Crystals that contain sulfur: volume per atom and density

The table below lists the volume per atom and density of 9 crystals that contain sulfur. I calculated all values with PBE in VASP.

```
crystal     structure  volume per atom (Å³)  density (g/cm³)
Co3Sn2S2         R-3m                 15.76             7.20
Nb2Mo2Se5S         Pm                 19.53             6.84
Zr2HfTiS8       P-4m2                 20.13             4.57
Sc2AgS4        I4/mmm                 21.92             3.53
Zn2CdSeS2       I-4m2                 23.19             4.61
KAg2PS4         I-42m                 23.43             3.67
EuS         rock salt                 24.89             6.14
GeBi2Te2S2       R-3m                 27.66             6.95
InAgTeS            C2                 29.71             5.34
```

There is no obvious pattern connecting the volume per atom with the density in this set. A crystal's density is its mean atomic mass over its volume per atom. If the mass is given in u and the volume in Å³, a factor of 1.6605 converts the result to g/cm³. If I sort the table by density, Co3Sn2S2 comes out on top at 7.20 g/cm³ and Sc2AgS4 at the bottom at 3.53 g/cm³. The 3 crystals that contain silver have a mean density of 4.18 g/cm³, the others one of 6.05 g/cm³. I should mention that PBE usually overestimates volumes slightly, and the densities therefore come out slightly too low.